### Table of crystals that contain hafnium with maximum zone-centre phonon frequency without LO shift and elastic constant C12

The following table holds calculated maximum zone-centre phonon frequency without LO shift and elastic constant C12 for 17 crystals that contain hafnium. UPET 0.3.1 was used with PET-OMAD-S for all of them.

| crystal | structure | max. phonon at Γ, no LO shift (cm⁻¹) | C12 (GPa) |
|---|---|---|---|
| Hf3Si3N8 | P31c | 944.27 | 153 |
| HfSiO4 | I4_1/a | 876.29 | 194 |
| Hf2Ti2C3N | R3m | 696.36 | 120 |
| HfTaWC3 | I4mm | 686.29 | 260 |
| ZrHfWC3 | P3m1 | 678.43 | 144 |
| Hf2NbC2N | P3m1 | 644.43 | 134 |
| HfSO | P2_13 | 595.02 | 107 |
| HfMoAsC | P3m1 | 592.83 | 108 |
| HfTa3CN3 | Pm-3m | 587.78 | 124 |
| Hf2SiC | P4/mmm | 452.43 | 172 |
| Hf3SnS8 | I-42m | 398.00 | 91 |
| Hf2ZnCuSi4 | P-4m2 | 365.58 | 102 |
| HfAgSi2 | P4/nmm | 315.95 | 128 |
| HfAl3 | Cu3Au type | 304.77 | 84 |
| LuMg6Hf | P-6m2 | 262.06 | 38 |
| Hf2Zn3Rh3 | P4mm | 220.50 | 118 |
| HfSnTe4 | I-4 | 192.82 | 6 |

Hf3Si3N8 has the highest maximum zone-centre phonon frequency without LO shift, with 944.27 cm⁻¹. HfSnTe4 has the lowest, with 192.82 cm⁻¹. As a rule, a higher elastic constant C12 goes with a higher maximum zone-centre phonon frequency without LO shift in this table. The tendency does not hold for Hf2SiC and Hf2Ti2C3N. The elastic constant C12 of Hf2SiC is 172 GPa, that of Hf2Ti2C3N is 120 GPa. The maximum zone-centre phonon frequency without LO shift of Hf2SiC is 452.43 cm⁻¹, that of Hf2Ti2C3N is 696.36 cm⁻¹, so it is lower for Hf2SiC. Split the table into two groups. The 4 crystals that contain nitrogen have a mean maximum zone-centre phonon frequency without LO shift of 718.21 cm⁻¹. The rest have a mean of 457.00 cm⁻¹.